**Results for single layers: density of states near the Fermi level, mean nearest-neighbour distance and work function**

The table lists the density of states near the Fermi level, mean nearest-neighbour distance and work function of 12 single layers. All values were calculated with revPBE in GPAW 26.7.0.

```
crystal   DOS within 0.2 eV of the Fermi level (states/eV per atom)  mean nearest-neighbour distance (Å)  work function (eV)
NbO2                                                          0.785                               2.0865                6.91
NbSe2                                                         0.921                               2.6245                5.45
In2Te3                                                        0.369                               2.9720                5.34
TiSe2                                                         0.254                               2.5804                5.26
ZrSnTe4                                                       0.363                               2.9389                5.23
Ga2Te2Se                                                      0.421                               2.7644                5.10
NbTe2                                                         1.034                               2.8246                4.94
TiTe2                                                         0.464                               2.7954                4.77
NiO                                                           0.639                               1.9313                4.75
ReWTe4                                                        0.336                               2.7136                4.25
PtWTe4                                                        0.801                               2.7466                4.09
ReTe2                                                         0.668                               2.7109                3.81
```

No clear trend links the density of states near the Fermi level to the mean nearest-neighbour distance in these crystals. ReWTe4 and PtWTe4 have nearly the same mean nearest-neighbour distance, 2.7136 Å and 2.7466 Å. Their density of states near the Fermi level differs clearly, 0.336 states/eV per atom against 0.801 states/eV per atom.